Table: Young's modulus, elastic constant C44 and density of states near the Fermi level of crystals with the rock-salt structure

For 15 crystals with the rock-salt structure, we calculated the Young's modulus, elastic constant C44 and density of states near the Fermi level with PBEsol, using VASP. The results are collected in the following table.

```
crystal,Young's modulus (GPa),C44 (GPa),DOS within 0.2 eV of the Fermi level (states/eV per atom)
MnS,111,35.0,0.62
ScTe,82,14.6,0.73
MoC,448,125.9,0.62
YTe,67,8.1,0.57
NiH,210,83.5,0.39
TaB,427,129.8,0.18
EuO,179,59.1,1.41
CdSe,81,25.2,0.33
ZrSb,108,16.5,0.64
CrC,357,98.5,1.09
GdAs,127,35.4,0.11
PtSe,92,10.5,0.51
TbBi,71,15.4,3.82
SiGe,78,13.2,0.43
ThN,242,75.0,0.46
```

- In most cases, the crystal with the higher elastic constant C44 also has the higher Young's modulus.
- An exception: TbBi has an elastic constant C44 of 15.4 GPa and PtSe one of 10.5 GPa, so the elastic constant C44 of TbBi is higher. Even so, the Young's modulus of TbBi (71 GPa) is lower than that of PtSe (92 GPa).
- Of all crystals here, YTe comes out with the lowest elastic constant C44, 8.1 GPa. At the other end is TaB, with 129.8 GPa.